**Band gap and ionisation energy of sheets that contain bromine**

This table contains calculated values of the band gap and ionisation energy for 8 sheets that contain bromine. The calculations were made with HSE06@PBE in GPAW. Structures relaxed beforehand with rev-vdW-DF2 were used.

| crystal | form | band gap (eV) | ionisation energy (eV) |
|---|---|---|---|
| Sn2AsBr | 2 layers | 0.710 | 5.28 |
| Ge2BrN | 2 layers | 1.350 | 5.48 |
| Ge2PBr | single layer | 1.729 | 5.73 |
| WBr2O2 | 2 layers | 1.843 | 7.50 |
| GaSBr | 2 layers | 2.245 | 6.99 |
| Al2InTlBr8 | 2 layers | 3.009 | 6.73 |
| InBr | single layer | 3.204 | 5.50 |
| PbBr2 | parallel, Br over Br | 3.522 | 7.52 |

The highest ionisation energy in the table is found for PbBr2 (7.52 eV), the lowest for Sn2AsBr (5.28 eV). Where the ionisation energy is higher, the band gap is usually larger too.

An exception is WBr2O2: its ionisation energy is higher than that of InBr (7.50 eV against 5.50 eV), yet its band gap is smaller (1.843 eV against 3.204 eV). Despite almost equal values of ionisation energy, 7.50 eV for WBr2O2 and 7.52 eV for PbBr2, the band gap is 1.843 eV for the one and 3.522 eV for the other.